## Computed density, lattice parameter a and formation energy for a set of crystals of space group P4mm that contain tellurium

This section collects the density, lattice parameter a and formation energy of 7 crystals of space group P4mm that contain tellurium. Every value was obtained from PBE calculations carried out in Quantum ESPRESSO.

| crystal | density (g/cm³) | a (Å) | formation energy (eV/atom) |
|---|---|---|---|
| WTeO6 | 6.0 | 5.39 | −1.33 |
| Cs2Na2TeS | 3.6 | 5.09 | −1.03 |
| Ba2CoNiTe4 | 6.4 | 4.86 | −0.88 |
| SrHfSb2Te2 | 7.3 | 4.27 | −0.75 |
| Li2Be2TeC | 3.6 | 3.37 | −0.09 |
| Cu3TeSe | 7.2 | 4.00 | −0.07 |
| Cu3Te2 | 7.4 | 4.08 | −0.01 |

The two ends of the range in lattice parameter a are marked by WTeO6, with 5.39 Å, and by Li2Be2TeC, with 3.37 Å. On the whole, the formation energy runs against the lattice parameter a, with crystals of larger lattice parameter a mostly showing a lower formation energy. The trend does not hold for every pair. For Cu3Te2 the lattice parameter a is 4.08 Å, larger than the 3.37 Å of Li2Be2TeC, but the formation energy of Cu3Te2 is −0.01 eV/atom, which is higher than the −0.09 eV/atom found for Li2Be2TeC.

Volumes calculated with PBE tend to be slightly larger than measured, so that the densities come out slightly too low.